Here are 8 crystals that contain hydrogen with their mean nearest-neighbour distance, maximum zone-centre phonon frequency without LO shift and effective hole mass, all calculated with r2SCAN+D3(BJ) in the unnamed plane-wave code.

| crystal | structure | mean nearest-neighbour distance (Å) | max. phonon at Γ, no LO shift (cm⁻¹) | hole mass (mₑ) |
|---|---|---|---|---|
| H15C14SO | P-1 | 1.167 | 3192.86 | 2.19 |
| Au5HI4 | I4/mmm | 2.293 | 146.52 | 0.36 |
| H4C8N | P-1 | 1.170 | 3207.10 | 3.01 |
| H11C19 | P2_1/c | 1.156 | 3209.85 | 3.01 |
| H9C12S2NO | P2_1/c | 1.204 | 3267.10 | 1.92 |
| H3C3S | P2_1/c | 1.238 | 3115.84 | 0.86 |
| H9C14I | Pnma | 1.176 | 3194.83 | 3.44 |
| H4CN2O | P-42_1m | 1.074 | 3601.41 | 4.78 |

Crystals with a larger mean nearest-neighbour distance mostly have a smaller effective hole mass, though not without exception. Against this tendency, H9C14I has a larger mean nearest-neighbour distance than H15C14SO (1.176 Å against 1.167 Å) and yet a larger effective hole mass (3.44 mₑ against 2.19 mₑ). The mean nearest-neighbour distance ranges from 1.074 Å for H4CN2O up to 2.293 Å for Au5HI4.